## Densities of states near the Fermi level of crystals that contain nickel

For this table we took 8 crystals that contain nickel and ran r2SCAN calculations in the unnamed plane-wave code to get their densities of states near the Fermi level. All the crystal structures had been relaxed beforehand with PBE, and those were the structures the calculations used. Unlike the other columns, the mean atomic mass needed no calculation, since the formula fixed it.

```json
[
  {"crystal": "Ni2Pd2Pt3", "structure": "R3m", "mean atomic mass (u)": 130.78, "DOS within 0.2 eV of the Fermi level (states/eV per atom)": 0.811},
  {"crystal": "In2Ni3Cu3", "structure": "R-3m", "mean atomic mass (u)": 74.54, "DOS within 0.2 eV of the Fermi level (states/eV per atom)": 0.548},
  {"crystal": "LaGa2Ni", "structure": "Cmmm", "mean atomic mass (u)": 84.26, "DOS within 0.2 eV of the Fermi level (states/eV per atom)": 0.648},
  {"crystal": "Al5NiPt2Ru2", "structure": "P4mm", "mean atomic mass (u)": 78.59, "DOS within 0.2 eV of the Fermi level (states/eV per atom)": 0.338},
  {"crystal": "NiPd3PtSi5", "structure": "P4mm", "mean atomic mass (u)": 71.35, "DOS within 0.2 eV of the Fermi level (states/eV per atom)": 0.343},
  {"crystal": "NiPdSi", "structure": "P-62m", "mean atomic mass (u)": 64.40, "DOS within 0.2 eV of the Fermi level (states/eV per atom)": 0.239},
  {"crystal": "Al3Ga3Ni2Pt2", "structure": "Pm", "mean atomic mass (u)": 79.77, "DOS within 0.2 eV of the Fermi level (states/eV per atom)": 0.208},
  {"crystal": "Ti3Co2NiSi3", "structure": "Amm2", "mean atomic mass (u)": 44.93, "DOS within 0.2 eV of the Fermi level (states/eV per atom)": 0.669}
]
```

The mean atomic masses and densities of states near the Fermi level in the table did not line up in any clear way.